For 16 point defects in crystals that contain oxygen, I calculated maximum atomic spin moment and maximum shift of a host atom with PBE in the unnamed plane-wave code, and the table collects them.

```
crystal	crystal structure	defect	max. spin moment of an atom (μB)	max. shift of a host atom (Å)
Ba2NaOsO6	Fm-3m	Ba vacancy, cell of 29 atoms	0.00	0.1
Na2O	antifluorite	Na vacancy, cell of 47 atoms	0.12	0.2
Mg3Zn2O5	R-3m	Zn vacancy, cell of 39 atoms	0.19	0.1
GaInCuO4	R3m	O vacancy (next to 1 Ga), cell of 27 atoms	0.42	0.5
ScAlMgO4	R3m	Al vacancy, cell of 27 atoms	0.43	0.5
La2Ti2O7	Cmc2_1	F interstitial, cell of 45 atoms	0.44	0.9
RbNaH2O2	Pm	H vacancy (site 2 of 2), cell of 47 atoms	0.70	1.2
InCuO2	P6_3/mmc	Cu-on-In antisite, cell of 32 atoms	0.72	0.1
Ba2VSbO6	P4/mmm	Cu interstitial, cell of 31 atoms	1.23	0.5
SrCrO3	cubic perovskite	O vacancy, cell of 39 atoms	1.60	0.1
NaCo5O3F5	Cm	H interstitial, cell of 29 atoms	2.45	0.3
FeH4Cl2O2	C2/m	Cl vacancy, cell of 35 atoms	3.20	1.1
SrFe2P4O14	P-1	Fe vacancy (site 2 of 2), cell of 41 atoms	3.73	0.5
MnO	R-3m	O interstitial, +4.5% biaxial strain in the (0001) plane, cell of 33 atoms	3.94	0.7
LaGd3O6	Pm	O vacancy (site 4 of 6), cell of 29 atoms	6.78	0.1
Gd2O3	Ia-3	O interstitial, cell of 41 atoms	6.79	0.2
```

The largest maximum atomic spin moment in the table belongs to the O interstitial in Gd2O3 at 6.79 μB, and the smallest to the Ba vacancy in Ba2NaOsO6 at 0.00 μB. Maximum atomic spin moment and maximum shift of a host atom show no clear relation here.